**Band gap and mean nearest-neighbour distance of crystals that contain indium**

This table holds 12 crystals that contain indium. Each row gives the band gap and mean nearest-neighbour distance, calculated with r2SCAN in VASP 6.6.1.

```
crystal            band gap (eV)  mean nearest-neighbour distance (Å)
Sr2InPd2 (C2/c)             0.00                               2.9440
GaIn2Bi2P (I-4m2)           0.00                               2.6820
In6As4PN (Pm)               0.00                               2.4703
Al2Ga3InN6 (P31m)           2.56                               1.9309
AlGaIn3Sb5 (R3m)            0.00                               2.7335
ScIn3N4 (P3m1)              0.89                               2.1406
MgInBiH6 (P3m1)             0.69                               1.8713
GaInO3 (R-3c)               2.10                               1.9982
Al5InN6 (P4/mmm)            2.91                               1.9876
AlGa4InSb6 (Cm)             0.29                               2.6687
Y2Sc3InN6 (C2/m)            0.99                               2.2990
AlInP2 (I-42d)              1.99                               2.4162
```

Crystals with a larger band gap mostly have a smaller mean nearest-neighbour distance. An exception is GaInO3 against MgInBiH6. Its band gap is larger (2.10 eV against 0.69 eV), yet its mean nearest-neighbour distance is larger (1.9982 Å against 1.8713 Å).